**Results for crystals that contain palladium: Poisson's ratio and Debye temperature**

The following 9 crystals that contain palladium were calculated with MACE-MPA-0 in MACE, and the table gives their Poisson's ratio and Debye temperature. The mean atomic mass requires no calculation beyond the formula of each crystal.

| crystal | structure | Poisson's ratio | elastic Debye temperature (K) | mean atomic mass (u) |
|---|---|---|---|---|
| Sr2ZnPd2 | C2/c | 0.290 | 211.88 | 90.69 |
| Fe2Pd3Pt2 | I4/mmm | 0.356 | 280.03 | 117.30 |
| CoPdSi2 | Pmn2_1 | 0.320 | 449.01 | 55.38 |
| Co2Ni4PdPt | Pmmm | 0.292 | 427.74 | 81.77 |
| Cu2AuPdSn2 | P4/nmm | 0.381 | 191.52 | 111.32 |
| TiPd3 | Cu3Au type | 0.287 | 415.10 | 91.78 |
| NiPd2IrSi4 | Pm | 0.311 | 394.48 | 72.01 |
| PdPtBiSb | P3m1 | 0.381 | 179.42 | 158.06 |
| In3Ag2Au3Pd4 | Imm2 | 0.376 | 198.98 | 131.40 |

A higher Debye temperature mostly goes with a lower Poisson's ratio in this set. The tendency does not hold for CoPdSi2 compared with Sr2ZnPd2. With a higher Debye temperature (449.01 K, against 211.88 K for Sr2ZnPd2), CoPdSi2 has a higher Poisson's ratio, 0.320 against 0.290.